**Table of density of states near the Fermi level and Fermi velocity: crystals that contain germanium**

This table holds calculated density of states near the Fermi level and Fermi velocity for 10 crystals that contain germanium. The method was PW91, and the program was GPAW. Before these calculations, all structures had been relaxed with PBE. The mean atomic masses are fixed by the formulas and were not calculated.

| crystal | mean atomic mass (u) | DOS within 0.2 eV of the Fermi level (states/eV per atom) | mean Fermi velocity (×10⁵ m/s) |
|---|---|---|---|
| WSiGe (I4mm) | 94.85 | 0.177 | 4.739 |
| Ni2SiGe (Pmm2) | 54.53 | 0.319 | 5.772 |
| MnCo2Ge (Heusler) | 61.36 | 0.332 | 4.959 |
| SiGe (NiAs type) | 50.36 | 0.371 | 11.153 |
| MnRh2Ge (Heusler) | 83.35 | 0.527 | 3.790 |
| ZrWGe (P3m1) | 115.90 | 0.540 | 3.624 |
| Ti2SiGe (C2/m) | 49.11 | 0.560 | 3.216 |
| PtWGe (I4mm) | 150.52 | 0.581 | 4.124 |
| CoPdGe (P3m1) | 79.33 | 0.879 | 2.813 |
| VWGe (I4mm) | 102.47 | 0.961 | 3.267 |

Fermi velocity ranges from 2.813 ×10⁵ m/s for CoPdGe to 11.153 ×10⁵ m/s for SiGe. Where the density of states near the Fermi level is higher, the Fermi velocity is mostly lower. SiGe and WSiGe go against this tendency. The density of states near the Fermi level of SiGe is 0.371 states/eV per atom and that of WSiGe is 0.177 states/eV per atom, but the Fermi velocity of SiGe, 11.153 ×10⁵ m/s, is higher than that of WSiGe, 4.739 ×10⁵ m/s.